Computed values of the minimum direct gap and density are given for 10 crystals of space group Ia-3. We used PBE within VASP.

<table>
<tr><th>crystal</th><th>minimum direct gap (eV)</th><th>density (g/cm³)</th></tr>
<tr><td>Zn3P2</td><td>0.381</td><td>4.554</td></tr>
<tr><td>In2S3</td><td>0.631</td><td>4.546</td></tr>
<tr><td>In2O3</td><td>0.918</td><td>6.754</td></tr>
<tr><td>Mg3As2</td><td>1.424</td><td>3.059</td></tr>
<tr><td>Mg3P2</td><td>1.603</td><td>2.043</td></tr>
<tr><td>C</td><td>2.459</td><td>3.554</td></tr>
<tr><td>La2O3</td><td>3.695</td><td>5.841</td></tr>
<tr><td>Sc2O3</td><td>3.833</td><td>3.761</td></tr>
<tr><td>Y2O3</td><td>4.141</td><td>4.959</td></tr>
<tr><td>Al2O3</td><td>5.254</td><td>3.744</td></tr>
</table>

Among these crystals, the minimum direct gap is largest for Al2O3 (5.254 eV). It is smallest for Zn3P2 (0.381 eV). The density and the minimum direct gap show no clear relation in this table. The mean minimum direct gap is 3.568 eV over the 5 crystals that contain oxygen. It is 1.300 eV over the remaining crystals. The series Sc2O3 3.833 eV, Y2O3 4.141 eV, La2O3 3.695 eV replaces one element by its heavier group neighbours. The minimum direct gap rises at some steps and falls at others.